**Elastic constant C33, lattice parameter a and elastic constant C11 for a set of crystals of space group P-4m2 that contain arsenic**

The table below lists the elastic constant C33, lattice parameter a and elastic constant C11 of 6 crystals of space group P-4m2 that contain arsenic. I calculate all values with PBE in CP2K.

| crystal | C33 (GPa) | a (Å) | C11 (GPa) |
|---|---|---|---|
| Al2SbAs | 88.57 | 4.24 | 108.6 |
| AlInAs2 | 84.99 | 4.21 | 107.5 |
| B2SbAs | 218.17 | 3.58 | 252.5 |
| GaInAs2 | 84.08 | 4.23 | 97.0 |
| Al2AsP | 114.62 | 3.98 | 141.7 |
| Al4AsP3 | 119.87 | 3.94 | 148.9 |

I see a tendency for the elastic constant C11 to be lower in crystals whose lattice parameter a is larger. Against this tendency, Al2SbAs has a larger lattice parameter a than AlInAs2 (4.24 Å against 4.21 Å) and yet a higher elastic constant C11 (108.6 GPa against 107.5 GPa).